**Calculated formation energy and band gap of crystals of 5 elements**

This table gives the formation energy and band gap of 12 crystals of 5 elements as calculated with LDA in VASP 6.6.1.

| crystal | structure | formation energy (eV/atom) | band gap (eV) |
|---|---|---|---|
| Ba5SrSnPbO2 | P4/mmm | -1.585 | 0.00 |
| Hf3Ru3BiAsP | P-6 | -0.674 | 0.00 |
| Al2Ga2In4Sb5As3 | Pm | -0.132 | 0.00 |
| TaCrWAsP2 | Cm | -0.491 | 0.00 |
| AlIn4BBi4P2 | C222 | 0.188 | 0.00 |
| Sr2ZrHfS4O2 | C2/m | -2.526 | 0.76 |
| HfSiGePbO8 | P-1 | -2.459 | 1.39 |
| CsRbIn2Br3F3 | R3m | -2.034 | 2.27 |
| SrLiZrNbO6 | F-43m | -3.156 | 2.30 |
| ZrHfIn4Si2O14 | Cm | -2.714 | 2.82 |
| LaScAlBiO6 | R3 | -3.222 | 2.93 |
| CsZnBP2O8 | P-1 | -2.576 | 5.18 |

The highest formation energy in this set belongs to AlIn4BBi4P2 (0.188 eV/atom) and the lowest to LaScAlBiO6 (-3.222 eV/atom). The band gap and the formation energy move mostly in opposite directions: a larger band gap usually goes with a lower formation energy.

Compare CsRbIn2Br3F3 with Sr2ZrHfS4O2: although CsRbIn2Br3F3 has the larger band gap, 2.27 eV as opposed to 0.76 eV, its formation energy (-2.034 eV/atom) is higher than that of Sr2ZrHfS4O2 (-2.526 eV/atom). The tendency is broken by CsZnBP2O8 and SrLiZrNbO6 as well. Here the larger band gap belongs to CsZnBP2O8, 5.18 eV as opposed to 2.30 eV, whereas the formation energy is higher for CsZnBP2O8 (-2.576 eV/atom) than for SrLiZrNbO6 (-3.156 eV/atom).